Work function and density of states near the Fermi level of films with (11-20) faces

This page collects 7 films with (11-20) faces together with their work function and density of states near the Fermi level, which we calculated with PBEsol using Quantum ESPRESSO 7.5. The crystal structures used here had been relaxed beforehand with PBE.

| crystal | crystal structure | film | work function (eV) | DOS within 0.2 eV of the Fermi level (states/eV per atom) |
|---|---|---|---|---|
| CoNiSi3Ge(11-20) | – | 8 Å, Co at the surface | 4.94 | 0.4 |
| MoP(11-20) | WC type | 4.9 Å | 4.77 | 0.4 |
| TaN(11-20) | – | 10 Å, Ta at the surface | 4.50 | 0.4 |
| ZrTe(11-20) | WC type | 3.8 Å | 4.25 | 1.4 |
| Al(11-20) | hcp | 5.7 Å | 4.11 | 0.5 |
| TiCu(11-20) | WC type | 4.1 Å | 3.71 | 1.3 |
| TiWN(11-20) | P3m1 | 7.5 Å | 3.69 | 0.7 |

Crystals with a larger work function mostly have a lower density of states near the Fermi level, although the trend is not strict. ZrTe(11-20) and TiWN(11-20) break the pattern: ZrTe(11-20) has the larger work function of the two (4.25 eV versus 3.69 eV), and still its density of states near the Fermi level (1.4 states/eV per atom) is higher than that of TiWN(11-20) (0.7 states/eV per atom).

TiCu(11-20) and TiWN(11-20) have nearly the same work function, 3.71 eV and 3.69 eV, yet their density of states near the Fermi level differs clearly, at 1.3 states/eV per atom and 0.7 states/eV per atom. Looking at the work function, the values span from 3.69 eV for TiWN(11-20) to 4.94 eV for CoNiSi3Ge(11-20).